Calculated band gaps for crystals that contain oxygen

Using Quantum ESPRESSO 7.5 with LDA, band gaps were calculated for 7 crystals that contain oxygen. The table gives the results. The crystal structures were relaxed beforehand with PBE. Mean atomic masses come from the formulas, not from the calculations. With LDA, calculated band gaps usually come out smaller than measured values.

```
crystal	structure	band gap (eV)	mean atomic mass (u)
Cs2O	R-3m	0.42	93.94
LiNbO3	R3c	3.48	29.57
RbBrO3	R3m	3.93	42.67
GeO2	P4_12_12	3.10	34.88
NbW3O8	P2/m	0.00	64.37
NbRuPb2O6	P4/mmm	0.00	70.44
Mg2Zn3CdO6	P3m1	0.47	37.76
```

The mean atomic mass mostly runs against the band gap here, with some exceptions. RbBrO3 and GeO2 go against this: RbBrO3 has the larger band gap (3.93 eV against 3.10 eV), yet its mean atomic mass is higher, 42.67 u against 34.88 u.